## Computed minimum direct gaps of crystals that contain lead

For 8 crystals that contain lead, the minimum direct gaps were calculated with r2SCAN+rVV10, using VASP, and are given in the following table. Before these calculations, the structures were relaxed with r2SCAN. Unlike the other columns, the mean atomic mass is obtained from the formula and not from calculation.

\begin{tabular}{lrr}
\hline
crystal & mean atomic mass (u) & minimum direct gap (eV) \\
\hline
PbSe2O5 (P2\_1/c) & 56 & 3.7 \\
Zr3SnPb2O9 (P4/mmm) & 63 & 2.5 \\
HfTi2Pb3O9 (Cmmm) & 69 & 2.5 \\
SrTi2PbO6 (Fm-3m) & 49 & 2.3 \\
ScNbPb2O6 (P4/mmm) & 65 & 1.8 \\
PbSe (rock salt) & 143 & 0.6 \\
Pb2SeS (P4/nmm) & 131 & 0.6 \\
Pb4TeSe3 (Cmmm) & 149 & 0.5 \\
\hline
\end{tabular}

Of all crystals listed, PbSe2O5 has the largest minimum direct gap (3.7 eV) and Pb4TeSe3 the smallest (0.5 eV). A larger minimum direct gap goes, as a rule, with a lower mean atomic mass. An exception is Zr3SnPb2O9 compared with SrTi2PbO6. Although Zr3SnPb2O9 has the larger minimum direct gap, 2.5 eV against 2.3 eV, its mean atomic mass of 63 u is higher than the 49 u of SrTi2PbO6. Averaged over the 5 crystals that contain oxygen, the minimum direct gap is 2.6 eV, compared with 0.6 eV for the others.